Table 1 lists the Debye temperature, maximum zone-centre phonon frequency without LO shift, elastic constant C13 and density of 13 crystals of space group P-62m. I calculated all values with PET-OMat-S in UPET.

| crystal | elastic Debye temperature (K) | max. phonon at Γ, no LO shift (cm⁻¹) | C13 (GPa) | density (g/cm³) |
|---|---|---|---|---|
| Li6CoSn2 | 285 | 359.30 | 11.23 | 3.49 |
| Li6CoSb2 | 255 | 377.80 | 11.79 | 3.54 |
| Lu3Sc5Se | 249 | 210.66 | 35.36 | 6.16 |
| Y3TiO6 | 361 | 613.46 | 70.94 | 3.95 |
| Sc3Al3Ga2Ir | 435 | 359.01 | 71.03 | 5.66 |
| HfTiSi | 387 | 432.56 | 104.59 | 8.15 |
| Hf6Ga2Mo | 191 | 195.93 | 107.22 | 11.90 |
| ZrHfAl2Ni2 | 368 | 353.87 | 118.92 | 7.71 |
| TiMoSi | 490 | 439.38 | 130.09 | 6.28 |
| NbMoSi | 506 | 443.97 | 146.13 | 7.70 |
| VIrSi | 388 | 434.38 | 154.53 | 10.72 |
| VCoSi | 573 | 453.58 | 154.63 | 6.31 |
| PdRuSi | 333 | 392.23 | 173.80 | 9.21 |

The elastic constant C13 ranges from 11.23 GPa for Li6CoSn2 to 173.80 GPa for PdRuSi. On the whole, the elastic constant C13 rises with the density: where the density is higher, the elastic constant C13 is mostly higher too.

This does not hold for Hf6Ga2Mo and VCoSi. Although Hf6Ga2Mo has the higher density (11.90 g/cm³ against 6.31 g/cm³), its elastic constant C13 (107.22 GPa) is lower than that of VCoSi (154.63 GPa). Averaged over the 6 crystals that contain silicon, the elastic constant C13 is 143.96 GPa. For the other crystals the mean is 60.93 GPa.